# Summary of computed gap between filled and empty levels and defect formation energy for point defects in crystals that contain germanium

The following table contains the calculated gap between filled and empty levels and defect formation energy for 8 point defects in crystals that contain germanium. All values were obtained with PBEsol in Quantum ESPRESSO 7.5.

| crystal | crystal structure | defect | gap between filled and empty levels (eV) | defect formation energy (eV) |
|---|---|---|---|---|
| MgTi2GeO6 | R3 | Ge vacancy, cell of 39 atoms | 1.149 | -0.57 |
| Ge2SnN4 | Imma | Ge-on-Sn antisite, cell of 28 atoms | 0.837 | -0.85 |
| Si2Ge2Sn | Cm | Si-on-Ge antisite (next to 3 Si and 1 Sn), cell of 30 atoms | 0.186 | 0.08 |
| GeTe | Cm | Te vacancy, −1.6% biaxial strain in the (10-10) plane, cell of 31 atoms | 0.113 | 1.94 |
| Ge3TeSeS | Cm | Ge-on-Se antisite, cell of 24 atoms | 0.000 | 1.51 |
| Al4GeO8 | C2/m | Al vacancy (4-fold site), cell of 25 atoms | 0.000 | 12.23 |
| Si5Ge | C2/m | H interstitial, cell of 25 atoms | 0.000 | 1.35 |
| Zn2GeSnO6 | R3 | Ge vacancy, cell of 39 atoms | 0.000 | 10.68 |

Crystals with a higher defect formation energy generally had a smaller gap between filled and empty levels, although the trend was not strict. Compared with the H interstitial in Si5Ge, the Te vacancy in GeTe had a higher defect formation energy (1.94 eV against 1.35 eV) but a larger gap between filled and empty levels (0.113 eV against 0.000 eV), contrary to the trend.